**Point defects in crystals that contain vanadium: calculated defect formation energy, density of states near the Fermi level and maximum shift of a host atom**

For 7 point defects in crystals that contain vanadium, we calculated the defect formation energy, density of states near the Fermi level and maximum shift of a host atom with PBEsol, using Quantum ESPRESSO, and the results are collected in the table below.

| crystal | crystal structure | defect | defect formation energy (eV) | DOS within 0.4 eV of the Fermi level (states/eV per atom) | max. shift of a host atom (Å) |
|---|---|---|---|---|---|
| V13Ni3 | P4/mmm | Ni vacancy (site 2 of 3), cell of 31 atoms | 2.3 | 1.21 | 0.125 |
| HfVN2 | P-6m2 | N interstitial, +2.4% biaxial strain in the (0001) plane, cell of 37 atoms | 2.4 | 0.51 | 0.661 |
| NbVC | P3m1 | V-on-Nb antisite, cell of 27 atoms | 0.1 | 0.63 | 0.032 |
| TiNb2VN4 | P-3m1 | Nb-on-V antisite, cell of 32 atoms | 0.1 | 0.51 | 0.060 |
| HfTiVN3 | P3m1 | Ti vacancy, cell of 23 atoms | 3.2 | 0.39 | 0.179 |
| VMoN2 | P-6m2 | V vacancy, cell of 31 atoms | 3.5 | 0.48 | 0.134 |
| VAlFe2 | Heusler | V-on-Al antisite, cell of 32 atoms | 1.1 | 0.88 | 0.039 |

In general, the maximum shift of a host atom is larger where the defect formation energy is higher, although the trend is not strict. An exception is the V vacancy in VMoN2: its defect formation energy is higher than that of the N interstitial in HfVN2 (3.5 eV against 2.4 eV), yet its maximum shift of a host atom is smaller (0.134 Å against 0.661 Å). All defects considered are neutral, with energies given for atoms exchanged with the pure elements.